# Formation energy, effective electron mass and minimum optical phonon frequency for a set of crystals that contain tantalum

Listed are 10 crystals that contain tantalum together with their formation energy, effective electron mass and minimum optical phonon frequency. The numbers come from calculations with PBEsol, run in VASP. The mean atomic mass column is derived from the formula and is not a computed property.

| crystal | structure | formation energy (eV/atom) | mean atomic mass (u) | electron mass (mₑ) | min. optical phonon at Γ (cm⁻¹) |
|---|---|---|---|---|---|
| TaInSn2O6 | Fm-3m | -1.79 | 62.9 | 0.3 | -200.8 |
| RbLiTa2O6 | P4/mmm | -2.66 | 55.0 | 0.4 | -206.2 |
| TaSbO5 | Pmmm | -2.08 | 54.7 | 0.4 | -110.9 |
| Cs3TaNb2O9 | P4mm | -2.59 | 60.6 | 0.5 | 36.4 |
| Sr2TaInO6 | I4/m | -2.79 | 56.7 | 0.6 | -77.0 |
| Sr2LaTaO6 | R-3 | -3.19 | 59.1 | 0.7 | 76.5 |
| Ca2TaAlO6 | Fm-3m | -3.14 | 38.4 | 0.7 | -195.2 |
| TaGaO4 | P2/c | -2.53 | 52.4 | 0.9 | 115.0 |
| Li2TaPO6 | R3 | -2.44 | 32.2 | 1.3 | 187.4 |
| ScTaSi2O8 | I-4m2 | -3.06 | 34.2 | 1.7 | 134.3 |

As a rough rule in this set, the higher the minimum optical phonon frequency, the larger the effective electron mass, with some pairs breaking the pattern. A case that breaks the pattern is Cs3TaNb2O9. Its minimum optical phonon frequency of 36.4 cm⁻¹ is higher than the -195.2 cm⁻¹ of Ca2TaAlO6, and yet its effective electron mass, at 0.5 mₑ, is smaller than the 0.7 mₑ of Ca2TaAlO6. The minimum optical phonon frequency spans a range from -206.2 cm⁻¹ for RbLiTa2O6 up to 187.4 cm⁻¹ for Li2TaPO6, which mark the lowest and highest values in the set.

In the phonon table, a negative frequency stands for an imaginary one. An imaginary frequency means the structure is not stable in this form.